My calculations with TPSSh in VASP 6.6.1 gave the lattice parameter c, density and mean nearest-neighbour distance of the 6 crystals of space group I-4 shown in the table.

```
crystal,c (Å),density (g/cm³),mean nearest-neighbour distance (Å)
GeSnS4,9.359,3.32,2.25
BeCdSi2As4,10.942,4.61,2.36
ZnCu2GeSe4,11.115,5.50,2.41
NaGa2AgTe4,11.734,4.95,2.71
CaMgInAgSe4,11.787,4.22,2.63
ZnCu2GeTe4,11.972,5.94,2.58
```

At the top of the range for mean nearest-neighbour distance is NaGa2AgTe4 with 2.71 Å, and at the bottom is GeSnS4 with 2.25 Å. There is a rough trend in the table. The crystals with a larger mean nearest-neighbour distance usually also have a larger lattice parameter c. I noticed at least one case that does not fit. With 2.71 Å, the mean nearest-neighbour distance of NaGa2AgTe4 is larger than the 2.58 Å of ZnCu2GeTe4, but the lattice parameter c of NaGa2AgTe4 is smaller, at 11.734 Å against 11.972 Å.